Computed density and volume per atom across crystals of space group Cmmm

The table below lists the density and volume per atom of 17 crystals of space group Cmmm, all calculated with MACE-MPA-0 in MACE 0.3.16.

```
crystal,density (g/cm³),volume per atom (Å³)
Co2NiSi6,4.869,13.08
TaNb2N3,10.228,11.06
Ta2S5,4.986,24.85
Hf2Sn3O10,7.641,12.65
Mn3Co2NiGe6,7.467,14.40
Al3Ni,4.141,14.00
Ru3WO8,7.593,11.21
HfNb3S8,4.699,21.02
Fe5Pt2Os,13.461,13.25
ZrNb3,7.938,19.35
RuW,15.673,15.09
Mn4AlGaB4,6.525,9.15
CoW5,17.788,15.22
YSc2Al3O9,4.503,9.93
Fe9AuSn2,9.399,13.80
Mn3CoIr2Ge6,9.278,15.57
Ti2NbMo3,8.093,16.29
```

For these crystals, volume per atom and density vary largely independently of each other. Density is the mean atomic mass divided by the volume per atom. With mass in u and volume in Å³, multiplying by 1.6605 gives g/cm³. For Co2NiSi6 and Fe5Pt2Os the volume per atom is almost the same (13.08 Å³ versus 13.25 Å³), yet the density of Co2NiSi6 is 4.869 g/cm³ and that of Fe5Pt2Os is 13.461 g/cm³.